**Maximum atomic spin moment and formation energy for crystals of three elements**

Calculated values (PBE+U, VASP) of the maximum atomic spin moment and formation energy are listed for 11 crystals of three elements.

```
crystal    structure  max. spin moment of an atom (μB)  formation energy (eV/atom)
Rb4V2O7         C2/m                              0.00                       −2.37
Gd3Rh5B2      P4/mbm                              6.92                       −0.69
Eu2Ga9Ru5     I4/mmm                              6.68                       −0.37
Rb6FeO4       P6_3mc                              4.14                       −1.28
FeSb2F12       I-42d                              3.81                       −2.64
Gd12Mn6Sn       Im-3                              7.09                        0.04
K3Mn2F9           P1                              3.81                       −2.94
Cs3MnF7       P4/mbm                              2.97                       −2.92
RbCo2F6         Imma                              3.24                       −2.50
Zn5Ni3O8        P3m1                              1.80                       −1.49
Eu2MnZn4      P4/nmm                              6.76                       −0.10
```

Formation energy and maximum atomic spin moment mostly rise together: a higher formation energy usually means a larger maximum atomic spin moment. Rb4V2O7 and K3Mn2F9 go against this. Rb4V2O7 has the higher formation energy (−2.37 eV/atom against −2.94 eV/atom), yet its maximum atomic spin moment is smaller: 0.00 μB against 3.81 μB. The largest maximum atomic spin moment belongs to Gd12Mn6Sn, at 7.09 μB. The smallest belongs to Rb4V2O7, at 0.00 μB.